### Calculated maximum atomic spin moment and volume per atom of crystals of space group P6_3/mmc that contain mercury

Listed below are 6 crystals of space group P6_3/mmc that contain mercury with their maximum atomic spin moment and volume per atom. All values were calculated with PBE, using VASP 6.6.1.

| crystal | max. spin moment of an atom (μB) | volume per atom (Å³) |
|---|---|---|
| InNi3Hg | 0.0 | 15.43 |
| GdAlHg | 6.9 | 23.27 |
| GdCdHg | 6.9 | 25.08 |
| GdTlHg | 6.9 | 26.52 |
| GdHgPb | 6.8 | 27.52 |
| Y10NiHg3 | 0.0 | 27.76 |

Y10NiHg3 has the largest volume per atom in the table, at 27.76 Å³, and InNi3Hg the smallest, at 15.43 Å³. There is no clear relation between the maximum atomic spin moment and the volume per atom in this table.